# Table of estimated Vickers hardness, bulk modulus and formation energy for crystals that contain carbon

This table covers 14 crystals that contain carbon. For each crystal it gives estimated Vickers hardness, bulk modulus and formation energy, as calculated with r2SCAN in VASP 6.6.1.

```
crystal,structure,estimated Vickers hardness (GPa),bulk modulus (GPa),formation energy (eV/atom)
Ge7C,P-43m,8.97,85.00,0.31
Si6Ge5C,P31m,11.16,97.47,0.09
Si3Ge2C,Cmc2_1,13.40,116.79,0.08
SnC,P6_3mc,14.18,137.18,0.69
Si3C,P-4m2,14.53,132.62,0.23
Ge5C3,P-43m,16.23,136.86,0.57
Si3GeC2,Cmc2_1,19.60,159.44,0.03
Al2InSi3C3N3,P31m,21.19,204.16,-0.74
Si2SnC3,P6_3mc,21.71,187.53,0.16
GeC,wurtzite,24.50,188.76,0.32
Si2GeC3,P6_3mc,28.37,215.16,-0.12
Si3GeC4,P-43m,28.84,219.74,-0.19
SiC,P6_3mc,30.86,227.40,-0.36
SiC3,P-4m2,42.04,288.36,0.38
```

In most pairs of crystals, the one with the higher estimated Vickers hardness also has the higher bulk modulus. One exception is Si3C. Its estimated Vickers hardness of 14.53 GPa exceeds the 14.18 GPa of SnC. Its bulk modulus, 132.62 GPa, is nevertheless lower than the 137.18 GPa of SnC. At 288.36 GPa, SiC3 has the highest bulk modulus in the table. At the other end stands Ge7C, with 85.00 GPa.